The table below lists the formation energy, band gap and mean nearest-neighbour distance of 11 crystals of space group P2_1/c, calculated at the r2SCAN level with the unnamed plane-wave code.

```
crystal	formation energy (eV/atom)	band gap (eV)	mean nearest-neighbour distance (Å)
TaInSe2S2	-0.639	0.000	2.5006
PdIrGe2	-0.418	0.000	2.4665
Rh2SiGe	-0.707	0.000	2.4125
FeAsSe	-0.206	0.561	2.3327
RhP2	-0.742	0.459	2.2516
CoP2	-0.530	0.564	2.1974
Na2PdF4	-2.335	1.550	2.0590
IrWO4	-1.491	0.000	1.9558
LiAgF4	-1.854	2.020	1.9072
Ca2SiO4	-3.320	5.462	1.8244
Na2Be2O3	-2.317	5.170	1.7962
```

On the whole, crystals with a larger mean nearest-neighbour distance have a smaller band gap. FeAsSe and IrWO4 are an exception: the mean nearest-neighbour distance of FeAsSe is larger (2.3327 Å against 1.9558 Å), but its band gap of 0.561 eV is larger than that of IrWO4 (0.000 eV). Of the crystals listed, TaInSe2S2 has the largest mean nearest-neighbour distance (2.5006 Å) and Na2Be2O3 the smallest (1.7962 Å).